Here we have 17 crystals that contain mercury, and for each of them the basal-plane thermal expansion coefficient at 300 K and minimum optical phonon frequency as calculated with PBEsol. The calculations were run in VASP.

\begin{tabular}{lrrr}
\hline
crystal & structure & basal-plane thermal expansion coefficient at 300 K (×10⁻⁶/K) & min. optical phonon at Γ (cm⁻¹) \\
\hline
CaHgO2 & R-3m & 12 & 115 \\
Na2HgO2 & I4/mmm & 36 & 104 \\
SrHgO2 & R-3m & 10 & 92 \\
K2HgO2 & I4/mmm & 38 & 81 \\
BaHgO2 & R-3m & 7 & 76 \\
Hg2Ir & P4/mmm & 9 & 69 \\
K4HgP2 & R-3m & 35 & 52 \\
Hg2Pd & P4/mmm & 16 & 47 \\
Cs2HgO2 & I4/mmm & 45 & 47 \\
LaHg2 & P6/mmm & 9 & 47 \\
MgHgS2 & P3m1 & 3 & 45 \\
CaHg2 & P6/mmm & 12 & 43 \\
MgHgSe2 & P3m1 & 3 & 32 \\
K2HgSnTe4 & I-42m & 32 & 27 \\
Rb2HgSnTe4 & I-42m & 33 & 27 \\
Cs2HgSnTe4 & I-42m & 33 & 27 \\
HgCdTe2 & P3m1 & 4 & 21 \\
\hline
\end{tabular}

The series CaHgO2 12 ×10⁻⁶/K, SrHgO2 10 ×10⁻⁶/K, BaHgO2 7 ×10⁻⁶/K replaces one element by the next one down its group, and the basal-plane thermal expansion coefficient at 300 K drops at every step. We see no systematic link between the basal-plane thermal expansion coefficient at 300 K and the minimum optical phonon frequency among these crystals. Among the crystals, 3 contain potassium. Their mean basal-plane thermal expansion coefficient at 300 K is 35 ×10⁻⁶/K, whereas that of the others is 17 ×10⁻⁶/K.